# Point defects in crystals that contain gallium: maximum shift of a host atom, outward shift of the neighbours and defect formation energy

Here are 11 point defects in crystals that contain gallium with their maximum shift of a host atom, outward shift of the neighbours and defect formation energy. These values come from r2SCAN+D3(BJ) calculations run in the unnamed code.

```
crystal       crystal structure                                              defect  max. shift of a host atom (Å)  mean outward shift of neighbours (Å)  defect formation energy (eV)
AlGa2Te3                   C2/m         Te vacancy (next to 3 Ga), cell of 35 atoms                          0.708                                -0.209                         2.772
GaBiO3                      R3c                         O vacancy, cell of 29 atoms                          0.527                                -0.055                         4.564
AlGa7Se5S3                 P3m1           S vacancy (site 2 of 3), cell of 47 atoms                          0.250                                -0.250                         3.712
YAl6GaIn4N12                 P1          N vacancy (site 2 of 12), cell of 23 atoms                          0.207                                -0.006                         4.325
ThGaIr                    P-62m                        Th vacancy, cell of 26 atoms                          0.124                                -0.034                         4.636
GaIn3N4                     R3m           N vacancy (site 1 of 4), cell of 31 atoms                          0.079                                -0.074                         1.751
Ga3InTe2Se2                P3m1  Ga-on-Te antisite (next to 3 Ga), cell of 32 atoms                          0.078                                 0.028                         2.284
Ga4InCu3O8                 Pmm2          Cu vacancy (site 1 of 3), cell of 31 atoms                          0.074                                 0.071                         1.239
AlGaO3                     C2/m                 Al-on-Ga antisite, cell of 30 atoms                          0.072                                -0.054                        -3.025
Al2GaN3                  Cmc2_1                 Al-on-Ga antisite, cell of 48 atoms                          0.054                                -0.049                        -1.960
Al4GaSbAs4                  R3m   Ga-on-Al antisite (site 3 of 4), cell of 40 atoms                          0.005                                 0.003                         0.338
```

Of all the entries, the Al-on-Ga antisite in AlGaO3 has the lowest defect formation energy (-3.025 eV), while the Th vacancy in ThGaIr has the highest (4.636 eV). Looking down the columns, crystals with a larger maximum shift of a host atom usually also show a higher defect formation energy. Compare the Te vacancy in AlGa2Te3 with the Th vacancy in ThGaIr. Although the Te vacancy in AlGa2Te3 has the larger maximum shift of a host atom, 0.708 Å against 0.124 Å, its defect formation energy of 2.772 eV is lower than that of the Th vacancy in ThGaIr, 4.636 eV.

For clarity: the defects carry no charge, and the energies assume atoms are exchanged with the pure elements.